Minimum direct gap, density and lattice parameter a of crystals of space group R3m from calculation

The following table reports calculated minimum direct gap, density and lattice parameter a for 7 crystals of space group R3m, obtained with RPBE+D3 in VASP. The mean atomic mass listed in the table is not a calculated quantity but follows directly from the chemical formula.

```
crystal    minimum direct gap (eV)  mean atomic mass (u)  density (g/cm³)   a (Å)
BiSbTeSe2                      0.5                123.26             6.74  4.2198
GaAlAs2                        0.9                 61.64             4.40  4.0386
GaAlP2                         1.9                 39.66             3.20  3.8756
Al2TeSe                        1.3                 65.13             3.79  3.9548
BiSbTe2Se                      0.5                132.98             6.85  4.2941
Ga2TeSe                        0.4                 86.50             5.07  3.9934
GaAlSb2                        0.3                 85.06             4.76  4.3794
```

Of all entries, the lattice parameter a is largest for GaAlSb2, at 4.3794 Å, and smallest for GaAlP2, at 3.8756 Å. A larger minimum direct gap is, for most of the crystals, accompanied by a smaller lattice parameter a. This trend is not without exceptions. BiSbTeSe2 has a larger minimum direct gap than Ga2TeSe (0.5 eV against 0.4 eV), yet its lattice parameter a is larger (4.2198 Å against 3.9934 Å). For the 3 crystals that contain antimony, we obtain a mean lattice parameter a of 4.2978 Å, while the rest average 3.9656 Å.